Crystals of space group P3m1 that contain carbon, calculated band gaps

The table lists the band gaps of 9 crystals of space group P3m1 that contain carbon, calculated with revPBE in GPAW. All structures were relaxed with PBE before these calculations. Unlike the other columns, the mean atomic mass follows directly from the formula.

| crystal | band gap (eV) | mean atomic mass (u) |
|---|---|---|
| Zr2Si4Ge5C | 0.000 | 56 |
| Si3GeSn2C4 | 0.000 | 44 |
| Ti3Nb3Al2C4 | 0.000 | 44 |
| Ti3Al2W3C4 | 0.000 | 66 |
| Si5SnC6 | 0.939 | 28 |
| HfSiC2 | 1.116 | 58 |
| ZrSiC2 | 1.136 | 36 |
| Si3GeC4 | 1.195 | 26 |
| SiC | 1.815 | 20 |

In most cases, a larger band gap goes with a lower mean atomic mass. The tendency does not hold for HfSiC2 and Si3GeSn2C4. The band gap of HfSiC2 is larger, 1.116 eV against 0.000 eV, but its mean atomic mass, 58 u, is higher than that of Si3GeSn2C4, 44 u. Although HfSiC2 and ZrSiC2 differ little in band gap, with 1.116 eV and 1.136 eV, the mean atomic mass is 58 u for HfSiC2 and 36 u for ZrSiC2.